### Worked example: change in volume per atom and distance to the site's neighbours of selenium-doped crystals that contain phosphorus

Here we look at 9 selenium-doped crystals that contain phosphorus. Their change in volume per atom and distance to the site's neighbours were calculated with GFN1-xTB, using tblite, and are collected in the table.

\begin{tabular}{lrrrr}
\hline
crystal & crystal structure & defect & change in volume (\%) & mean distance to neighbours (Å) \\
\hline
B3As2P & Imm2 & Se-doped, cell of 30 atoms & 0.2 & 2.080 \\
Al4SbAs2P & P-42m & Se-doped, cell of 64 atoms & 1.0 & 2.484 \\
Al5As3P2 & R3m & Se-doped, cell of 30 atoms & 2.7 & 2.506 \\
Al5GaP6 & C222 & Se-doped, cell of 24 atoms & 3.1 & 2.528 \\
Ga4As3P & Amm2 & Se-doped, −1.5\% biaxial strain in the (001) plane, cell of 32 atoms & 1.5 & 2.556 \\
Ga2AsP & C2 & Se-doped, cell of 36 atoms & 1.9 & 2.588 \\
Al2In2AsP3 & Pm & Se-doped, cell of 32 atoms & 1.0 & 2.635 \\
In4As3P & R3m & Se-doped, cell of 32 atoms & 1.1 & 2.688 \\
InP & wurtzite & Se-doped, cell of 36 atoms & 1.2 & 2.691 \\
\hline
\end{tabular}

The largest change in volume per atom in the table is that of Se-doped Al5GaP6, at 3.1 %. At the other end stands Se-doped B3As2P, with 0.2 %. In this table, the distance to the site's neighbours and the change in volume per atom show no clear relation.